For 10 films with (100) faces that contain arsenic, we calculated the mean nearest-neighbour distance, work function and surface energy with PBE, using Quantum ESPRESSO, and gathered the results in the table.

\begin{tabular}{lrrrrr}
\hline
crystal & crystal structure & film & mean nearest-neighbour distance (Å) & work function (eV) & surface energy (J/m²) \\
\hline
Cs2ZrAsP(100) & Immm & 5.2 Å & 2.89 & 2.8 & 0.18 \\
Ga3In2As3N2(100) & Imm2 & 5.8 Å & 2.28 & 4.5 & 0.62 \\
LaRh2As2(100) & P4/nmm & 4.3 Å & 2.55 & 4.0 & 0.96 \\
NbAs(100) & I4\_1md & 3.5 Å & 2.53 & 4.8 & 1.68 \\
BaYAs(100) & I4/mmm & 8.9 Å & 3.09 & 2.1 & 0.09 \\
LiFeAs(100) & P4/nmm & 5.7 Å & 2.42 & 4.0 & 1.10 \\
RbRuMoAs2(100) & I-4m2 & 5.8 Å & 2.71 & 3.6 & 1.11 \\
CaNi2As2(100) & I4/mmm & 4.1 Å & 2.40 & 4.7 & 0.76 \\
NbAs2(100) & C2/m & 12.3 Å & 2.64 & 4.6 & 1.41 \\
BaNiCuAs2(100) & I-4m2 & 8.4 Å & 2.55 & 3.8 & 0.62 \\
\hline
\end{tabular}

Here work function and mean nearest-neighbour distance pull in opposite directions. Where the work function is larger, the mean nearest-neighbour distance is usually smaller. Compare NbAs(100) with Ga3In2As3N2(100). NbAs(100) has a larger work function, 4.8 eV against 4.5 eV, and still its mean nearest-neighbour distance, at 2.53 Å, is larger than that of Ga3In2As3N2(100), at 2.28 Å. Likewise, NbAs2(100) has a larger work function than LiFeAs(100) (4.6 eV and 4.0 eV respectively), yet its mean nearest-neighbour distance is larger: 2.64 Å, compared with 2.42 Å for LiFeAs(100). Of all the crystals here, BaYAs(100) has the largest mean nearest-neighbour distance (3.09 Å) and Ga3In2As3N2(100) the smallest (2.28 Å).